### Nitrogen-doped crystals that contain oxygen: maximum atomic spin moment and gap between filled and empty levels

Below you will find 9 nitrogen-doped crystals that contain oxygen, each with its maximum atomic spin moment and gap between filled and empty levels. These numbers were calculated, not measured: the method is WC, and the program is SIESTA 5.4.2. A different method, PBEsol, was used earlier to relax the crystal structures.

| crystal | crystal structure | defect | max. spin moment of an atom (μB) | gap between filled and empty levels (eV) |
|---|---|---|---|---|
| TiO2 | Pnma | N-doped, cell of 24 atoms | 0.781 | 0.441 |
| ZnHgO2 | P3m1 | N-doped, cell of 36 atoms | 0.179 | 0.000 |
| Cs3CuO | P6_3/mmc | N-doped, cell of 30 atoms | 0.864 | 0.545 |
| Bi2SO2 | I4/mmm | N-doped, cell of 25 atoms | 0.212 | 0.000 |
| MgZnO2 | R-3m | N-doped, cell of 28 atoms | 0.468 | 0.000 |
| SnSiO4 | C222_1 | N-doped, cell of 24 atoms | 0.758 | 1.117 |
| ZrSO | P2_13 | N-doped, cell of 24 atoms | 0.572 | 0.122 |
| Nb2O5 | C2/c | N-doped, cell of 28 atoms | 0.636 | 0.911 |
| HfO2 | P4_2/mnm | N-doped, cell of 24 atoms | 0.770 | 0.733 |

The largest maximum atomic spin moment belongs to N-doped Cs3CuO (0.864 μB), and the smallest to N-doped ZnHgO2 (0.179 μB). There is a tendency here: a larger maximum atomic spin moment usually goes along with a larger gap between filled and empty levels. The trend is not followed by N-doped TiO2 and N-doped Nb2O5. The maximum atomic spin moment of N-doped TiO2 is larger (0.781 μB, against 0.636 μB for N-doped Nb2O5), while the gap between filled and empty levels of N-doped TiO2, at 0.441 eV, is smaller than the 0.911 eV of N-doped Nb2O5.